We calculated the band gaps of 13 crystals that contain iodine with AM05, using SIESTA 5.4.2. The table collects the results. Mean atomic mass is given for reference. It is determined by the formula, not computed.

| crystal | structure | mean atomic mass (u) | band gap (eV) |
|---|---|---|---|
| ScV2IN2 | P-6m2 | 50.29 | 0.00 |
| Pb3As4P2I4 | P3m1 | 114.68 | 0.00 |
| AuSbAsI | R3m | 130.14 | 0.00 |
| ScP2S4I | P4/mmm | 45.26 | 0.00 |
| MgZnCd2As2I2 | Pm | 89.77 | 0.16 |
| CsPbI3 | I4/mcm | 144.16 | 1.49 |
| CuI | wurtzite | 95.22 | 1.65 |
| Pb4IBr7 | Cm | 126.25 | 2.53 |
| NaCaLaI6 | P312 | 107.04 | 2.88 |
| Cs4I3Br | Im-3m | 124.03 | 3.97 |
| BaIF | P4/nmm | 94.41 | 4.23 |
| K2ICl | P4/mmm | 60.14 | 4.45 |
| K4ICl3 | Pm-3m | 48.71 | 4.75 |

Knowing the band gap of a crystal in this table tells us little about its mean atomic mass. If we group by whether the crystals contain arsenic, the 3 that do average 0.05 eV in band gap, and the others 2.60 eV. Measured band gaps are usually larger than those calculated with AM05.